Computed surface energy and band gap for selected films that contain potassium

In the table, 7 films that contain potassium appear with their surface energy and band gap. Each value was calculated with WC in SIESTA 5.4.2.

```
crystal         crystal structure    film  surface energy (J/m²)  band gap (eV)
CsK4(010)                    C2/m  14.7 Å                   0.19           0.00
KNi2Se2(100)               I4/mmm   5.8 Å                   0.58           0.00
KAuS(100)                    Cmcm  12.5 Å                   0.27           2.00
K2IBr(110)                 P4/mmm  11.9 Å                   0.16           3.62
K2HBrO(100)                P2_1/m  12.6 Å                   0.21           3.72
KNa2Cl3(010)                 Immm  14.8 Å                   0.16           5.15
K4NaCl5(11-20)               R-3m   4.4 Å                   0.28           5.20
```

In this table, the surface energy and the band gap showed no clear relation to each other.